# Crystals that contain carbon: density of states at the Fermi level and mean nearest-neighbour distance

The density of states at the Fermi level and mean nearest-neighbour distance shown here were calculated for 6 crystals that contain carbon with CP2K at the PBE level.

```
crystal	structure	DOS at the Fermi level (states/eV per atom)	mean nearest-neighbour distance (Å)
GeSn2C	R3m	0.159	2.3638
Al4SnC2	R3m	0.206	2.1631
Ge3C	R3m	0.137	2.1536
Si2Sn3C3	P3m1	0.190	2.0809
V2CO	R-3m	0.535	2.0573
Si2GeC	P3m1	0.231	2.0527
```

The largest mean nearest-neighbour distance belongs to GeSn2C with 2.3638 Å, the smallest mean nearest-neighbour distance to Si2GeC with 2.0527 Å. Crystals with higher densities of states at the Fermi level mostly have smaller mean nearest-neighbour distances. Compare GeSn2C and Ge3C. With 0.159 states/eV per atom, the density of states at the Fermi level of GeSn2C is higher than the 0.137 states/eV per atom of Ge3C, yet its mean nearest-neighbour distance, 2.3638 Å, is larger than 2.1536 Å.